## Computed minimum optical phonon frequency, density and formation energy for crystals that contain nitrogen

The table below lists minimum optical phonon frequency, density and formation energy for 12 crystals that contain nitrogen, calculated with PET-MAD-S 1.6 in UPET.

\begin{tabular}{lrrrr}
\hline
crystal & structure & min. optical phonon at Γ (cm⁻¹) & density (g/cm³) & formation energy (eV/atom) \\
\hline
Si5PbN8 & I-4 & 124 & 5.108 & -0.72 \\
In3P2N & P3m1 & 46 & 5.271 & -0.14 \\
Pd2NCl & P4\_2 & 26 & 5.706 & 0.31 \\
HfSi4GeN8 & R3m & 128 & 6.006 & -0.91 \\
ZrV5CN5 & P3m1 & 93 & 6.478 & -1.13 \\
GaInN2 & Pmc2\_1 & 93 & 6.619 & -0.37 \\
Ti3Mo3C2N4 & P-3m1 & 90 & 6.942 & -0.74 \\
SrHgN & P4\_2/mmc & 53 & 7.787 & -0.19 \\
Zr2HfTi2N5 & R-3m & 89 & 7.933 & -1.94 \\
Zr2RuN & P6\_3/mmc & 53 & 8.100 & -1.08 \\
Zr3Hf2N5 & R-3m & 87 & 9.729 & -1.95 \\
Hf2TaCN2 & Pm & 94 & 13.851 & -1.49 \\
\hline
\end{tabular}

- There is an inverse tendency between formation energy and density. Where the formation energy is higher, the density is mostly lower.
- Compare SrHgN with HfSi4GeN8: formation energy −0.19 eV/atom against −0.91 eV/atom, so SrHgN has the higher formation energy. Its density, 7.787 g/cm³, is still higher than the 6.006 g/cm³ of HfSi4GeN8.
- Of all entries, Hf2TaCN2 has the highest density, at 13.851 g/cm³. Si5PbN8 has the lowest, at 5.108 g/cm³.